Here are 10 crystals that contain tin. Their effective electron mass and band gap were calculated with RPBE in VASP. Geometries come from an earlier relaxation with PBE.

| crystal | electron mass (mₑ) | band gap (eV) |
|---|---|---|
| Ge2SnN4 (I-42d) | 0.1 | 0.9 |
| Ba2SrSn3O9 (Cmmm) | 0.2 | 0.7 |
| Cd4SiGeSn2O12 (R-3) | 0.2 | 1.0 |
| SiGe4SnN8 (I-4) | 0.2 | 1.5 |
| Ca2HfSnO6 (Amm2) | 0.4 | 3.1 |
| Ba2ZrSnO6 (Fm-3m) | 0.5 | 3.7 |
| Ca2ZrSnO6 (Amm2) | 0.5 | 3.0 |
| ZrHf2Si4SnO16 (Immm) | 0.7 | 2.2 |
| Si3SnO8 (C2) | 0.8 | 3.6 |
| Hf2SiSnO8 (Pmm2) | 0.9 | 3.4 |

The largest effective electron mass belongs to Hf2SiSnO8 (0.9 mₑ) and the smallest to Ge2SnN4 (0.1 mₑ). Where the effective electron mass is larger, the band gap is mostly larger as well. ZrHf2Si4SnO16 and Ca2HfSnO6 go against this: ZrHf2Si4SnO16 has the larger effective electron mass (0.7 mₑ vs 0.4 mₑ), yet its band gap is smaller (2.2 eV vs 3.1 eV). The effective electron mass averages 0.2 mₑ over the 3 crystals that contain germanium and 0.6 mₑ over the rest.